Crystals with the spinel structure, computed lattice parameter a, maximum atomic spin moment and density

The table below lists the lattice parameter a, maximum atomic spin moment and density of 10 crystals with the spinel structure, calculated with PBE in the unnamed plane-wave code. The column for mean atomic mass requires no calculation of the kind described above. It is determined by the formula.

| crystal | a (Å) | max. spin moment of an atom (μB) | mean atomic mass (u) | density (g/cm³) |
|---|---|---|---|---|
| GeFe2O4 | 8.45 | 3.4 | 35.47 | 5.461 |
| MnCr2S4 | 10.12 | 4.0 | 41.02 | 3.680 |
| CaFe2Se4 | 10.76 | 1.1 | 66.81 | 4.990 |
| CaNi2Se4 | 10.84 | 0.5 | 67.62 | 4.941 |
| MnRh2O4 | 8.66 | 3.8 | 46.39 | 6.647 |
| In2CuO4 | 9.04 | 0.6 | 51.03 | 6.420 |
| Mn2GeO4 | 8.63 | 4.1 | 35.21 | 5.092 |
| CaMn2Se4 | 11.23 | 3.8 | 66.55 | 4.369 |
| ZnCr2S4 | 10.03 | 2.7 | 42.52 | 3.913 |
| Cr2CdS4 | 10.31 | 2.7 | 49.23 | 4.177 |

There is a general tendency for the mean atomic mass to be lower in crystals whose maximum atomic spin moment is larger. The tendency does not hold for CaMn2Se4 and ZnCr2S4. Although the maximum atomic spin moment of CaMn2Se4 is larger (3.8 μB, compared with 2.7 μB), its mean atomic mass of 66.55 u is higher than the 42.52 u of ZnCr2S4. Taking the 4 crystals that contain manganese as a group gives a mean maximum atomic spin moment of 3.9 μB, compared with 1.8 μB for the rest of the table. The largest maximum atomic spin moment in the table belongs to Mn2GeO4, at 4.1 μB. The smallest belongs to CaNi2Se4, at 0.5 μB.